Listed here are 9 crystals that contain oxygen with their band gaps, as calculated with TASK in VASP 6.6.1. The structures used here had been relaxed beforehand with HSE06+D3, not with the method of the calculations themselves. The column of mean atomic mass needs no calculation, since the formula fixes it.

| crystal | band gap (eV) | mean atomic mass (u) |
|---|---|---|
| CO2 (Pa-3) | 9.751 | 14.67 |
| CO2 (Pbcn) | 9.604 | 14.67 |
| CO2 (P4_2/mnm) | 9.387 | 14.67 |
| AsOF (Cc) | 5.581 | 36.64 |
| HfW2O8 (P-3m1) | 4.876 | 61.29 |
| FeC5O5 (C2/c) | 4.460 | 17.81 |
| SO2 (Aea2) | 3.567 | 21.35 |
| Au2C2SN2O (Pm) | 2.610 | 61.75 |
| H4C9N2O (C2/m) | 1.954 | 9.76 |

No crystal here exceeds the band gap of CO2 (Pa-3), which is 9.751 eV, and none falls below that of H4C9N2O, which is 1.954 eV. I find no clear connection between band gap and mean atomic mass among these crystals.